**Calculated electron affinity, minimum direct gap and ionisation energy of films that contain oxygen**

Calculations with PBEsol, run in GPAW, provide the electron affinity, minimum direct gap and ionisation energy of the 13 films that contain oxygen below. A separate method, r2SCAN, supplies the relaxed crystal structures used here.

| crystal | crystal structure | film | electron affinity (eV) | minimum direct gap (eV) | ionisation energy (eV) |
|---|---|---|---|---|---|
| NaReO4(101) | I4_1/a | 9.8 Å | 3.355 | 3.75 | 7.10 |
| Si2N2O(010) | Cmc2_1 | 11.1 Å | 3.100 | 3.33 | 6.36 |
| MgSiO3(001) | C2/c | 4.9 Å | 2.420 | 3.32 | 5.71 |
| ZnWO4(010) | P2/c | 11.4 Å | 4.332 | 2.92 | 7.17 |
| SiGeO4(001) | P2/c | 7.0 Å | 4.204 | 2.80 | 7.00 |
| HfTiO4(010) | P2_12_12 | 10.1 Å | 4.035 | 2.74 | 6.77 |
| Ta2O5(010) | Cmmm | 6.5 Å | 4.012 | 2.65 | 5.66 |
| CdSeO4(100) | Pmn2_1 | 6.6 Å | 5.387 | 2.64 | 7.74 |
| AgReO4(001) | I4_1/a | 8.5 Å | 5.303 | 1.95 | 7.11 |
| SnSiO4(100) | P-42_1m | 9.1 Å | 5.279 | 1.87 | 7.15 |
| Cd2Sn3O8(100) | C2/m | 10.6 Å | 4.676 | 1.66 | 6.34 |
| TiSiO4(010) | Cmmm | 6.3 Å | 6.390 | 1.30 | 7.69 |
| ZnCdO2(11-20) | P3m1 | 10.1 Å | 5.076 | 0.62 | 5.70 |

The minimum direct gap and the electron affinity mostly run in opposite directions: a larger minimum direct gap usually comes with a smaller electron affinity. Against the trend, the electron affinity of ZnWO4(010) is larger than that of Ta2O5(010), 4.332 eV against 4.012 eV, although its minimum direct gap is larger, 2.92 eV against 2.65 eV. The mean minimum direct gap is 1.64 eV for the 3 crystals that contain cadmium and 2.66 eV for all other entries.